## Calculated density and net spin moment per atom of crystals that contain chromium

Listed here are 11 crystals that contain chromium with their density and net spin moment per atom. The values were calculated with rVV10, using the unnamed plane-wave code.

```
crystal     structure  density (g/cm³)  net moment per atom (μB)
CrH2O2         Cmc2_1              3.1                     0.800
CrCoCuS4         P222              3.6                     0.281
CrClO            Pmmn              3.6                     1.000
CrCo2S4         P-42m              3.7                     0.263
Cr3InCl4O4       Pmm2              3.9                     0.750
CrBr2            C2/m              4.3                     1.333
TiCrBr2O2        Pmm2              4.4                     0.667
VCrP2Se8           C2              4.6                     0.402
CrCuBr4          P2/m              4.8                     0.500
TiCrI6             R3              5.1                     0.500
CrTe2           P-3m1              6.4                     0.816
```

Across the table, the density does not follow the net spin moment per atom in any evident way.

It should be borne in mind that calculations of this sort cannot establish whether all of these crystals can be made. Some exist only on paper.